## Computed formation energy, effective hole mass and band gap of selected crystals of space group P2/c

For 8 crystals of space group P2/c, the formation energy, effective hole mass and band gap given below were obtained from PBE calculations performed in GPAW.

| crystal | formation energy (eV/atom) | hole mass (mₑ) | band gap (eV) |
|---|---|---|---|
| HfSnO4 | -2.516 | 2.1 | 3.2 |
| TaInO4 | -2.328 | 2.1 | 3.5 |
| YTaO4 | -3.256 | 2.1 | 4.0 |
| CsSbSe2 | -0.717 | 1.9 | 1.4 |
| YNbO4 | -3.197 | 1.8 | 3.4 |
| KSbSe2 | -0.709 | 1.4 | 1.1 |
| NaAuTe4 | -0.261 | 0.6 | 0.4 |
| SrMgZnN2 | -0.467 | 0.4 | 1.1 |

The band gap ranges from 0.4 eV for NaAuTe4 to 4.0 eV for YTaO4. In most cases, the formation energy is lower where the band gap is larger. TaInO4 and HfSnO4 run counter to this trend. The band gap is 3.5 eV for TaInO4 and 3.2 eV for HfSnO4, whereas the formation energy is -2.328 eV/atom and -2.516 eV/atom, so that the formation energy of TaInO4 is higher despite its larger band gap. For the 4 crystals that contain oxygen, the band gap averages 3.5 eV. The other crystals average 1.0 eV.